### Point defects in crystals that contain nitrogen, with calculated maximum atomic spin moment and maximum gap near the Fermi level

For 14 point defects in crystals that contain nitrogen we calculated the maximum atomic spin moment and maximum gap near the Fermi level with mBJ, using VASP 6.6.1, and collected the results in the table below. The structures used here are not relaxed with the same method. They were relaxed earlier with PBE.

| crystal | crystal structure | defect | max. spin moment of an atom (μB) | max. gap near the Fermi level (eV) |
|---|---|---|---|---|
| BN | zinc blende | 12.5% Zn | 0.2 | 3.990 |
| LiSiNO | Pca2_1 | Cd-doped, cell of 32 atoms | 0.3 | 3.980 |
| Si3N4 | P6_3/m | C-doped, cell of 28 atoms | 0.4 | 2.683 |
| ScAl5N6 | R32 | 8.33% C | 0.3 | 2.673 |
| Li16Nb2N8O | R-3 | S-doped, cell of 27 atoms | 0.4 | 2.649 |
| Si2GeN4 | Pm | Sb-doped, cell of 28 atoms | 0.2 | 2.517 |
| AlN | wurtzite | Si-doped, cell of 36 atoms | 0.2 | 2.188 |
| GaAlN2 | P3m1 | Pb-doped, cell of 36 atoms | 0.2 | 1.710 |
| ZrSi5N8 | I-4 | Bi-doped, cell of 28 atoms | 0.2 | 1.615 |
| Si2PbN4 | I-42d | Al-doped, cell of 28 atoms | 0.1 | 1.436 |
| ScAlN2 | R-3m | Sc vacancy, cell of 27 atoms | 0.3 | 1.309 |
| GaN | wurtzite | Si-doped, cell of 36 atoms | 0.2 | 1.089 |
| Si3Ge3N8 | R-3m | Si vacancy (6-fold site), cell of 27 atoms | 0.5 | 0.868 |
| YAl2N3 | P-3m1 | Y vacancy, cell of 23 atoms | 0.3 | 0.838 |

We see no clear connection between the maximum gap near the Fermi level and the maximum atomic spin moment of these crystals. The largest maximum gap near the Fermi level here is that of BN with 12.5% Zn, 3.990 eV, and the smallest is that of the Y vacancy in YAl2N3, 0.838 eV.